# Crystals that contain tantalum: computed effective electron mass and band gap

For 9 crystals that contain tantalum, effective electron mass and band gap were calculated with PBE in VASP. The table sums up what came out. Before these calculations, the structures were relaxed with a different method, LDA.

```
crystal              electron mass (mₑ)  band gap (eV)
TaSn2BiO6 (I4/m)                    0.4          1.093
TaPb2BiO6 (I4/m)                    0.4          1.253
Sr2TaBiO6 (I4/m)                    0.6          2.588
Ta3SbO10 (Pmm2)                     0.6          1.583
Ca2TaBiO6 (I4/m)                    0.7          2.415
TaNbO5 (Pmc2_1)                     0.7          2.775
LaTaO4 (Cmc2_1)                     1.2          3.381
Na2Li2TaNb3O12 (R3)                 1.3          3.233
LaYTa2O8 (C2)                       1.4          4.123
```

Sorting by effective electron mass mostly sorts by band gap as well: crystals with a larger effective electron mass generally show a larger band gap. Ca2TaBiO6 and Sr2TaBiO6 are a case where it does not hold. Ca2TaBiO6 has 0.7 mₑ for effective electron mass and Sr2TaBiO6 has 0.6 mₑ, yet the band gap of Ca2TaBiO6 is smaller, at 2.415 eV against 2.588 eV. Averaged over the 4 crystals that contain bismuth, the effective electron mass is 0.5 mₑ. The others average 1.0 mₑ.